# Calculated elastic constant C33, minimum direct gap, elastic constant C11 and formation energy of crystals of space group P4/mmm

This table holds 13 crystals of space group P4/mmm. Its columns give the elastic constant C33, minimum direct gap, elastic constant C11 and formation energy. All values came from PBEsol calculations in VASP.

```
crystal    C33 (GPa)  minimum direct gap (eV)  C11 (GPa)  formation energy (eV/atom)
Rb3I2Br         31.9                    3.533      32.46                      −1.684
YBi2ClO4        91.5                    1.527     177.68                      −2.141
Rb2Hf2O5       107.9                    1.864     188.23                      −2.847
SrCa2AsN       137.8                    0.204     140.93                      −1.071
SrAlS2F        169.9                    0.695     158.12                      −2.095
AlPbS2F        198.2                    0.778     166.34                      −1.417
Ba2TaGaO6      213.4                    1.633     328.51                      −2.801
TaAlPb2O6      300.6                    1.414     362.64                      −2.306
Ca2TaAlO6      323.9                    2.258     408.44                      −3.107
NaLaHf2O6      374.2                    3.697     348.11                      −3.356
RbHf2AlO6      392.2                    2.517     332.58                      −2.989
YScAl2O6       410.1                    2.513     406.97                      −3.162
W3MoO12        631.2                    0.243     628.73                      −2.128
```

Elastic constant C33 and elastic constant C11 tended to rise together. A higher elastic constant C33 usually came with a higher elastic constant C11. An exception appeared with SrCa2AsN. Its elastic constant C33 of 137.8 GPa exceeded the 91.5 GPa of YBi2ClO4. Its elastic constant C11 of 140.93 GPa was nonetheless lower than that of YBi2ClO4, which was 177.68 GPa.